**Calculated minimum direct gap and lattice parameter a for a set of crystals of space group Fm-3m**

The table lists minimum direct gap and lattice parameter a for 7 crystals of space group Fm-3m, calculated at the r2SCAN+D3(BJ)-ATM level with the unnamed code.

| crystal | minimum direct gap (eV) | a (Å) |
|---|---|---|
| Cs2SnF6 | 6.8 | 9.105 |
| K2TaBiO6 | 1.2 | 8.126 |
| Cs2SeBr6 | 2.3 | 10.764 |
| Sr2HfSnO6 | 4.9 | 8.159 |
| Sr2HfSiO6 | 4.9 | 7.724 |
| Sr2HfGeO6 | 5.4 | 7.883 |
| Sr2LaNbO6 | 3.6 | 8.588 |

Across the table, the minimum direct gap gives little indication of the lattice parameter a. Down the group, the minimum direct gap shows no steady trend: Sr2HfSiO6 4.9 eV, Sr2HfGeO6 5.4 eV, Sr2HfSnO6 4.9 eV.